The table below gives the density, effective hole mass, volume per atom and band gap of 7 crystals that contain gallium, as calculated with r2SCAN in VASP 6.6.1.

```
crystal              density (g/cm³)  hole mass (mₑ)  volume per atom (Å³)  band gap (eV)
YSc2GaN4 (Cmmm)                5.366            0.40                 11.78            0.9
GaIn3N4 (Pm)                   6.725            0.14                 14.51            0.4
AlGa3S6 (R3)                   3.969            0.60                 17.93            1.6
Al3Ga2In2P7 (I-4m2)            3.631            0.29                 21.79            1.9
AlGa2In2P5 (C222)              4.086            0.25                 22.39            1.7
AlGa2As3 (P6_3mc)              4.746            0.19                 22.81            1.2
Ga2In3P5 (I-4m2)               4.526            0.20                 23.44            1.3
```

Where the band gap is larger, the density is mostly lower. This does not hold for AlGa2In2P5 and AlGa3S6. The band gap of AlGa2In2P5 is larger (1.7 eV against 1.6 eV), but its density is higher, at 4.086 g/cm³ against 3.969 g/cm³.